The following table contains calculated values of maximum atomic spin moment, maximum gap near the Fermi level, outward shift of the neighbours and maximum shift of a host atom for 7 point defects in crystals that contain nitrogen. The calculations were carried out in VASP with rev-vdW-DF2.

```
crystal   crystal structure                                     defect  max. spin moment of an atom (μB)  max. gap near the Fermi level (eV)  mean outward shift of neighbours (Å)  max. shift of a host atom (Å)
AgNO2                  Imm2                O vacancy, cell of 31 atoms                               0.7                                0.55                                 -0.39                          0.697
BN                    P-6m2  N vacancy (site 2 of 2), cell of 35 atoms                               0.1                                2.80                                 -0.08                          0.078
Al2GaBN4                 Pm               Ga vacancy, cell of 31 atoms                               0.4                                1.80                                  0.10                          0.147
AlB3N4                   Pm  N vacancy (site 1 of 4), cell of 31 atoms                               0.1                                1.94                                  0.12                          0.357
MnC2S2N2                P-1          N-on-C antisite, cell of 28 atoms                               4.2                                0.49                                  0.17                          0.542
AlBN2                    Cm                B vacancy, cell of 31 atoms                               0.6                                2.27                                  0.23                          0.340
ReNCl4                   I4                N vacancy, cell of 23 atoms                               1.0                                0.60                                  0.50                          0.503
```

- The maximum gap near the Fermi level ranges from 0.49 eV for the N-on-C antisite in MnC2S2N2 to 2.80 eV for the N vacancy in BN.
- It can be seen that maximum shift of a host atom and maximum gap near the Fermi level mostly run in opposite directions: the crystals with a larger maximum shift of a host atom usually have a smaller maximum gap near the Fermi level.
- The trend does not hold everywhere. Compared with the N-on-C antisite in MnC2S2N2, the O vacancy in AgNO2 has a larger maximum shift of a host atom (0.697 Å against 0.542 Å), but its maximum gap near the Fermi level is larger (0.55 eV against 0.49 eV).
- The 4 crystals that contain boron have a mean maximum gap near the Fermi level of 2.20 eV. For the others, a mean of 0.55 eV is found.